Single layers that contain sulfur, net spin moment per atom, electron affinity and ionisation energy

The table lists net spin moment per atom, electron affinity and ionisation energy for 6 single layers that contain sulfur, all calculated with PBE in GPAW.

| crystal | net moment per atom (μB) | electron affinity (eV) | ionisation energy (eV) |
|---|---|---|---|
| Cr3CoS4Br4 | 0.750 | 5.7 | 5.8 |
| CrSiTeS2 | 0.600 | 4.6 | 5.5 |
| CrSiS3 | 0.600 | 4.9 | 5.9 |
| CrCoS2Br2 | 0.502 | 5.6 | 5.8 |
| MnFeP2S6 | 0.500 | 4.4 | 5.2 |
| Re2WS6 | 0.130 | 4.3 | 4.7 |

- Most crystals with a higher ionisation energy have a larger electron affinity too, but the trend is not strict.
- Against the trend, CrSiS3 has an electron affinity of 4.9 eV, smaller than the 5.7 eV of Cr3CoS4Br4, even though its ionisation energy of 5.9 eV is higher than the 5.8 eV of Cr3CoS4Br4.
- Range of ionisation energy: from 4.7 eV for Re2WS6 up to 5.9 eV for CrSiS3.